## Calculated maximum zone-centre phonon frequency without LO shift, mean nearest-neighbour distance, Poisson's ratio and minimum optical phonon frequency of crystals that contain chlorine

For 7 crystals that contain chlorine, the maximum zone-centre phonon frequency without LO shift, mean nearest-neighbour distance, Poisson's ratio and minimum optical phonon frequency were calculated with PET-OMat-S+D3(BJ), using UPET 0.3.1, and are collected in the following table.

\begin{tabular}{lrrrr}
\hline
crystal & max. phonon at Γ, no LO shift (cm⁻¹) & mean nearest-neighbour distance (Å) & Poisson's ratio & min. optical phonon at Γ (cm⁻¹) \\
\hline
TiPbI3Cl3 (P3) & 326 & 2.593 & 0.304 & 29.44 \\
TaInCl8 (P2) & 403 & 2.342 & 0.258 & 44.02 \\
ScTaCl8 (P2) & 408 & 2.342 & 0.278 & 44.30 \\
Cs2BrCl (R-3m) & 113 & 3.535 & 0.303 & 46.26 \\
TaAlCl8 (P2) & 554 & 2.215 & 0.260 & 50.49 \\
CdSCl (P2\_1/m) & 334 & 2.514 & 0.371 & 53.53 \\
MgCdCl4 (P2/m) & 300 & 2.540 & 0.294 & 66.03 \\
\hline
\end{tabular}

Of all crystals listed, CdSCl has the highest Poisson's ratio, at 0.371, and TaInCl8 the lowest, at 0.258. A tendency can be seen for the Poisson's ratio to be higher where the mean nearest-neighbour distance is larger. This does not hold for Cs2BrCl and CdSCl. The mean nearest-neighbour distance of Cs2BrCl is larger (3.535 Å against 2.514 Å), but its Poisson's ratio is lower, at 0.303 against 0.371. The mean Poisson's ratio is 0.265 among the 3 crystals that contain tantalum and 0.318 among the others. A clear difference in Poisson's ratio (0.371 against 0.294) is found between CdSCl and MgCdCl4, even though their mean nearest-neighbour distances (2.514 Å and 2.540 Å) are close.